The table below lists the minimum optical phonon frequency, longitudinal speed of sound, Young's modulus and mean nearest-neighbour distance of 17 crystals of space group P4/mmm, which I calculated with SevenNet-l3i5 in SevenNet.

```
crystal     min. optical phonon at Γ (cm⁻¹)  longitudinal speed of sound (km/s)  Young's modulus (GPa)  mean nearest-neighbour distance (Å)
BaHfAl2O6                              −203                               6.730                    271                                 2.01
Ce2TiAlO6                              −131                               6.881                    239                                 2.07
TiMoCN                                  −30                               8.026                    304                                 2.14
Ba2HfGeO6                              −184                               6.170                    247                                 2.17
K2TaSbO6                                 21                               7.163                    275                                 2.17
ZrVC2                                  −152                               8.484                    380                                 2.23
KLaZr2O6                               −107                               7.040                    199                                 2.25
BaHf2SnO6                              −126                               5.719                    202                                 2.25
Ba3HfNb2O9                               64                               6.197                    207                                 2.25
Ba2SrZr3O9                              −53                               6.835                    218                                 2.29
NaInO                                    62                               4.045                     81                                 2.29
Mn2Ni5Pt                                105                               5.076                    180                                 2.53
Mn2CoPt                                 139                               4.895                    175                                 2.57
Cu6PdSn                                  92                               4.423                     97                                 2.64
NbCo2Ru                                  67                               5.218                    110                                 2.65
Cu6SnSb                                  61                               4.008                     54                                 2.73
In2Pd                                    54                               2.993                     26                                 2.85
```

The data show a positive link between minimum optical phonon frequency and mean nearest-neighbour distance, although some crystals may not follow it. One exception is Mn2Ni5Pt: its minimum optical phonon frequency is higher than that of In2Pd (105 cm⁻¹ against 54 cm⁻¹), yet its mean nearest-neighbour distance is smaller (2.53 Å against 2.85 Å). A further counterexample is K2TaSbO6 compared with BaHf2SnO6. The minimum optical phonon frequency of K2TaSbO6 is higher (21 cm⁻¹ vs. −126 cm⁻¹), while its mean nearest-neighbour distance of 2.17 Å is smaller than the 2.25 Å I computed for BaHf2SnO6. Mean minimum optical phonon frequency: −112 cm⁻¹ for the 4 crystals that contain hafnium, 10 cm⁻¹ for the others. I find the highest minimum optical phonon frequency for Mn2CoPt, 139 cm⁻¹, and the lowest minimum optical phonon frequency for BaHfAl2O6, −203 cm⁻¹. A negative value in this phonon table stands for an imaginary frequency. Where one appears, I take it to mean that the structure is not stable as given. Whether all of these crystals can actually be made is not something these calculations show. Some of them exist only on paper.